### Summary: density of states near the Fermi level, maximum atomic spin moment and degree of spin polarisation near the Fermi level of crystals of space group I4mm

I calculated the density of states near the Fermi level, maximum atomic spin moment and degree of spin polarisation near the Fermi level of 10 crystals of space group I4mm with r2SCAN, using VASP 6.6.1, and the values are collected below. Before these calculations, the structures were relaxed with PBE.

| crystal | DOS within 0.2 eV of the Fermi level (states/eV per atom) | max. spin moment of an atom (μB) | degree of spin polarisation (%) |
|---|---|---|---|
| K2OsI5Br | 0.257 | 1.56 | 99.8 |
| K2OsBrCl5 | 0.479 | 1.55 | 100.0 |
| NaLuVO4 | 0.493 | 0.98 | 99.9 |
| NaLaVO4 | 0.502 | 0.99 | 99.3 |
| SmCuBiO4 | 0.699 | 4.85 | 86.6 |
| CoNiCu | 0.731 | 1.96 | 62.5 |
| MnFeCo | 0.732 | 3.13 | 42.8 |
| LaNdCuO4 | 0.747 | 2.56 | 88.1 |
| FeCoNi | 0.818 | 2.89 | 68.8 |
| PrInPdO4 | 1.185 | 1.67 | 95.1 |

Most crystals with a higher degree of spin polarisation near the Fermi level have a smaller maximum atomic spin moment. An exception to this tendency: SmCuBiO4 has a degree of spin polarisation near the Fermi level of 86.6 %, above the 62.5 % of CoNiCu, but its maximum atomic spin moment (4.85 μB) is larger than that of CoNiCu (1.96 μB).